### Crystals that contain aluminium and their volume per atom and effective electron mass

We calculated volume per atom and effective electron mass for 8 crystals that contain aluminium with PBEsol+D3(BJ), using GPAW, and put the results in the table below. The mean atomic mass is fixed by the formula alone and isn't an output of the calculations.

| crystal | structure | volume per atom (Å³) | electron mass (mₑ) | mean atomic mass (u) |
|---|---|---|---|---|
| GaAlP2 | P3m1 | 20.087 | 0.351 | 40 |
| Al2GaInO6 | R3 | 9.654 | 0.310 | 33 |
| Al2GaAsP2 | P3m1 | 20.823 | 0.322 | 43 |
| AlP | zinc blende | 20.056 | 0.315 | 29 |
| AlIn2AsP2 | P3m1 | 23.832 | 0.078 | 66 |
| CsKNaAlH6 | F-43m | 13.376 | 0.383 | 23 |
| Al2Se3 | R3 | 23.252 | 0.178 | 58 |
| Al2S3 | R3 | 20.134 | 0.427 | 30 |

Crystals with a larger effective electron mass mostly have a lower mean atomic mass. GaAlP2 and AlP don't follow the trend. The effective electron mass of GaAlP2 is 0.351 mₑ, that of AlP 0.315 mₑ, yet GaAlP2 has the higher mean atomic mass: 40 u against 29 u. Al2GaAsP2 and Al2GaInO6 don't follow it either: Al2GaAsP2 has the larger effective electron mass, 0.322 mₑ to 0.310 mₑ for Al2GaInO6, but a mean atomic mass of 43 u, which is higher than the 33 u of Al2GaInO6.